## Crystals of three elements compared by net spin moments per atom

For 7 crystals of three elements, the net spin moments per atom listed here come from calculations with r2SCAN+rVV10, carried out in the unnamed code. Before these calculations, the crystal structures had been relaxed with a different method, rVV10. Unlike the other columns, the mean atomic mass needs no calculation of this kind, since it comes straight from the formula.

```
crystal   structure  mean atomic mass (u)  net moment per atom (μB)
NiPS4          C2/m                 36.32                       0.2
NiPS3          C2/m                 37.17                       0.0
CdNiCl4        C2/m                 52.15                       0.3
ZrMoS4         P2/m                 52.57                       0.3
VTeS           P3m1                 70.20                       0.4
V2Ge2Te5       P3m1                 98.35                       0.5
V2Pb2Te5      P-3m1                128.25                       0.5
```

Among the 3 entries that contain vanadium, the mean net spin moment per atom is 0.5 μB, while for the others it is 0.2 μB. There is a general trend linking the two properties. Crystals whose net spin moment per atom is larger mostly have a mean atomic mass that is higher too. The trend does not always hold. NiPS4 has a larger net spin moment per atom than NiPS3 (0.2 μB against 0.0 μB), yet its mean atomic mass is lower: 36.32 u compared with 37.17 u.